**Table of ionisation energy, electron affinity and band gap for films that contain hydrogen**

The table holds calculated ionisation energy, electron affinity and band gap. It covers 8 films that contain hydrogen. The calculations used PBE0@PBE in GPAW 26.7.0. Structures: relaxed first with r2SCAN, a separate method.

```
crystal         crystal structure    film  ionisation energy (eV)  electron affinity (eV)  band gap (eV)
K2HBrO(100)                P2_1/m  12.6 Å                   6.229                    0.56          5.670
H4BrN(110)                  P-43m   5.6 Å                   6.955                    1.24          5.710
InHO2(100)                 Pmn2_1   6.7 Å                   8.389                    4.31          4.074
CaGaGeH(11-20)               P3m1   4.2 Å                   4.497                    2.81          1.683
Na2PtH6(111)                Fm-3m  12.5 Å                   6.955                    1.48          5.479
LiH(001)                rock salt  16.1 Å                   5.088                    1.17          3.915
Li4HN(001)                 I4_1/a   4.9 Å                   3.680                    1.01          2.671
KHF2(100)                  I4/mcm  14.0 Å                  10.455                    0.68          9.777
```

The ionisation energy ranges from 3.680 eV for Li4HN(001) to 10.455 eV for KHF2(100). There is a positive tendency. Where the band gap is larger, the ionisation energy is mostly higher too. Not every pair fits. For K2HBrO(100) the band gap is 5.670 eV and the ionisation energy is 6.229 eV. For InHO2(100) they are 4.074 eV and 8.389 eV. The ionisation energy of K2HBrO(100) is lower, although its band gap is larger.